## Crystals that contain titanium and their calculated volume per atom and formation energy

We list 10 crystals that contain titanium in the table below. Each row shows the volume per atom and formation energy of one crystal. These values were computed with MACE-MPA-0 in MACE.

| crystal | structure | volume per atom (Å³) | formation energy (eV/atom) |
|---|---|---|---|
| HfTiSi2Ge2 | F222 | 16.05 | -0.426 |
| TiReB | Fmmm | 11.88 | -0.551 |
| Ti2MnB6 | R-3m | 8.15 | -0.802 |
| CaTi2SnO6 | Fm-3m | 12.05 | -2.791 |
| BaCaTiO4 | I4mm | 14.35 | -3.097 |
| TiPtSi | Pnma | 15.04 | -1.020 |
| LaTiO3 | R-3c | 12.48 | -3.375 |
| BaZrTiSnO6 | F-43m | 13.81 | -2.846 |
| TiSnPb2O6 | I4/m | 13.23 | -1.987 |
| ZrTiSi2 | Pmc2_1 | 16.36 | -0.825 |

Sorting these crystals by volume per atom gives no clear pattern in the formation energy. The volume per atom is almost equal for TiReB (11.88 Å³) and CaTi2SnO6 (12.05 Å³). The formation energy is not. It is -0.551 eV/atom for TiReB and -2.791 eV/atom for CaTi2SnO6.

The largest volume per atom belongs to ZrTiSi2. The smallest volume per atom belongs to Ti2MnB6. Consider the 3 crystals that contain silicon. Their volume per atom has a mean of 15.82 Å³. The other crystals have a mean volume per atom of 12.28 Å³.

Not every crystal here has necessarily been made. The calculations cannot tell us which ones can be. Some exist only on paper.